# Crystals that contain nitrogen compared by density and mean nearest-neighbour distance

This table gives the density and mean nearest-neighbour distance of 7 crystals that contain nitrogen. The figures were calculated, using PET-MAD-S 1.6 within UPET. The column of mean atomic masses needs no calculation, since it comes straight from the formula. Calculations of this kind do not show whether all of these crystals can actually be made, and some of them exist only on paper.

```
crystal             mean atomic mass (u)  density (g/cm³)  mean nearest-neighbour distance (Å)
Ta4Nb4SiCN4 (C222)                    85             10.8                                2.159
NbMoN2 (P-6m2)                        54              8.7                                2.185
Ga3P2N (I-4m2)                        48              4.7                                2.190
VMoN2 (P-6m2)                         44              7.8                                2.096
Al2Ga5InN8 (Cm)                       39              5.6                                1.927
Ga3AlN4 (R3m)                         37              5.4                                1.924
ZrSi4GeN8 (I-4)                       28              4.3                                1.763
```

As a general trend, a crystal with a higher mean atomic mass tends to have a higher density too. The trend does not hold for Ga3P2N and Al2Ga5InN8. Although the mean atomic mass of Ga3P2N is higher (48 u against 39 u), its density of 4.7 g/cm³ is lower than the 5.6 g/cm³ of Al2Ga5InN8. Although the atoms of Ga3P2N are heavier, it is less dense than Al2Ga5InN8. The reason is that they take up more room: the volume per atom is 16.927 Å³ for Ga3P2N against 11.611 Å³ for Al2Ga5InN8, and density is mean atomic mass divided by volume per atom. Averaged over the 3 crystals that contain gallium, the density is 5.2 g/cm³. For the remaining crystals it is 7.9 g/cm³.